Listed below are the elastic constant C11 and Young's modulus of 10 crystals that contain indium, each of them calculated at the PET-OMat-S level with UPET.

```
crystal            C11 (GPa)  Young's modulus (GPa)
InMo7 (Im-3m)            295                    206
Zr4AlInC2 (P-6m2)        228                    190
InN (wurtzite)           199                    144
In2NiSnO6 (P-6m2)        181                     60
In3P2N (P3m1)            113                     83
BaSrIn4P4 (P-3m1)         90                     80
In2SbAs (P-4m2)           78                     54
AlGa2InSb4 (P3m1)         74                     59
In4AuSb5 (R3m)            60                     26
In2AuSb3 (P-3m1)          57                     30
```

Of all the crystals listed, InMo7 shows the highest elastic constant C11 (295 GPa), while the lowest elastic constant C11 belongs to In2AuSb3 (57 GPa). Looking across the table, the Young's modulus is mostly higher where the elastic constant C11 is higher, even if this does not hold for every pair of crystals. In2NiSnO6 runs against this tendency: its elastic constant C11 of 181 GPa is higher than that of In3P2N (113 GPa), yet its Young's modulus, 60 GPa, is lower than the 83 GPa found for In3P2N. The 4 crystals that contain antimony have a mean elastic constant C11 of 67 GPa, while the remaining ones have a mean of 184 GPa.